## Calculated densities of states near the Fermi level of crystals that contain vanadium

Calculated values of the densities of states near the Fermi level for 14 crystals that contain vanadium are summarized below. The calculations used PBEsol as implemented in VASP. The calculations start from structures that had been relaxed with PBE. The column for the mean atomic mass is derived from the formula rather than from the calculations.

| crystal | structure | mean atomic mass (u) | DOS within 0.2 eV of the Fermi level (states/eV per atom) |
|---|---|---|---|
| BaVSe3 | P6_3/mmc | 85.04 | 0.79 |
| TiVGe4 | F222 | 64.89 | 0.46 |
| Ta2NbV2C5 | Immm | 61.67 | 0.46 |
| TaNbVSi6 | P2 | 54.81 | 0.43 |
| VMn | CsCl type | 52.94 | 0.38 |
| VSiGe | F222 | 50.55 | 0.62 |
| TiVSi2Ge2 | F222 | 50.04 | 0.37 |
| Ti3VWC5 | R3m | 43.84 | 0.40 |
| NbVC2 | R-3m | 41.97 | 0.45 |
| ScNb2VB4 | Amm2 | 40.62 | 0.47 |
| NbV3C4 | P4/mmm | 36.72 | 0.55 |
| VCr3C4 | Pmmm | 31.87 | 0.94 |
| CaVO3 | cubic perovskite | 27.80 | 0.32 |
| TiVO4 | I-4m2 | 27.13 | 0.54 |

The values of the density of states near the Fermi level span a range between CaVO3, at 0.32 states/eV per atom, and VCr3C4, at 0.94 states/eV per atom. Within this table, the mean atomic mass and the density of states near the Fermi level show no clear relation. Although the mean atomic mass of VSiGe (50.55 u) is close to that of TiVSi2Ge2 (50.04 u), their densities of states near the Fermi level differ clearly, at 0.62 states/eV per atom and 0.37 states/eV per atom.